We collect here the formation energy, band gap, density and lattice parameter a of 10 crystals of space group R32. LDA calculations in SIESTA provide every value.

```
crystal,formation energy (eV/atom),band gap (eV),density (g/cm³),a (Å)
BaSc2B2O7,-3.372,4.22,2.943,5.2147
ScAl5N6,-1.889,2.69,3.618,5.7931
Sc2PbB2O7,-2.972,4.11,3.686,5.1296
YAl5N6,-1.767,2.59,3.978,5.8651
YAlO3,-3.657,4.11,4.919,5.3159
YInO3,-3.004,2.58,6.251,5.5930
Ni3S2,-0.535,0.00,6.367,5.5994
ZnSnO3,-1.942,1.11,6.890,5.2544
In5Sn,0.016,0.00,7.600,5.7016
Mo3P2C,-0.421,0.00,7.888,5.3833
```

Of all entries, In5Sn shows the highest formation energy (0.016 eV/atom), while YAlO3 shows the lowest (-3.657 eV/atom). As a rule, the crystals with the larger band gap show the lower formation energy. ScAl5N6 and YInO3 run against this trend: ScAl5N6 has the larger band gap (2.69 eV against 2.58 eV), yet its formation energy is higher, -1.889 eV/atom against -3.004 eV/atom. Another pair runs against the tendency. Although YAl5N6 shows the larger band gap (2.59 eV, compared with 1.11 eV for ZnSnO3), its formation energy of -1.767 eV/atom is higher than that of ZnSnO3 (-1.942 eV/atom). Averaged over the 5 crystals that contain oxygen, the formation energy comes to -2.989 eV/atom, compared with -0.919 eV/atom for the rest.